Calculated values of density and volume per atom for 7 crystals of three elements are collected in the table. The calculations used r2SCAN in VASP 6.6.1. The column of mean atomic mass follows from the formula alone.

```
crystal,structure,density (g/cm³),volume per atom (Å³),mean atomic mass (u)
In3Cu5O4,C2,6.1,16.57,60.5
LiGa2Pd,P4/mmm,7.4,14.27,63.2
Al2GaAs3,P3m1,4.2,22.85,58.1
VMoGe4,Cmmm,8.2,14.79,72.9
NiCu6Pt,P-6m2,11.0,11.94,79.4
Ir3RuO8,C2/m,10.4,10.67,67.1
InCuSe2,I-42d,5.7,24.58,84.1
```

At the top of the range, InCuSe2 reaches a volume per atom of 24.58 Å³. At the bottom stands Ir3RuO8 with 10.67 Å³. Crystals with a higher density mostly have a smaller volume per atom, though not without exceptions. Compare VMoGe4 with LiGa2Pd: VMoGe4 has the higher density, 8.2 g/cm³ against 7.4 g/cm³, and still its volume per atom (14.79 Å³) is larger than that of LiGa2Pd (14.27 Å³). Density equals mean atomic mass divided by volume per atom. VMoGe4 has the larger volume per atom, but its atoms average 72.9 u against 63.2 u for LiGa2Pd, which makes VMoGe4 the denser of the two.